# Calculated band gaps of crystals that contain lithium

The table collects calculated band gaps for 12 crystals that contain lithium. The method was PBEsol, and the program GPAW. The geometries were not relaxed with the method used here but beforehand with LDA. The mean atomic mass needs no calculation of this kind, since it follows from the formula alone.

```
crystal        structure  band gap (eV)  mean atomic mass (u)
Li4Fe4Te3SeS4       P3m1           0.00                 52.57
LiFeS2             P-3m1           0.00                 31.73
LiAg3               Fmmm           0.00                 82.64
Li6Zn2Pt6GeSn       Fmm2           0.00                 95.89
LiFeSeS             P3m1           0.00                 43.45
Li5InTeN2         P4/mmm           0.46                 33.90
LiGe3P3           Pmc2_1           0.64                 45.39
Sr2LiLaTi4O12     I4/mmm           1.96                 35.23
LiNbO3              R-3c           2.60                 29.57
Li2TaNbO6            R-3           2.90                 38.37
Li8GeO6           P6_3cm           3.86                 14.94
LiGaO2              R-3m           4.43                 27.17
```

There is a tendency for band gap and mean atomic mass to run in opposite directions: a larger band gap generally comes with a lower mean atomic mass. Compare LiGe3P3 with LiFeS2. The band gap of LiGe3P3 is 0.64 eV, that of LiFeS2 0.00 eV, and yet the mean atomic mass of LiGe3P3 (45.39 u) is higher than that of LiFeS2 (31.73 u). The calculations leave open whether each of these crystals can be made, and some of them have so far existed only on paper.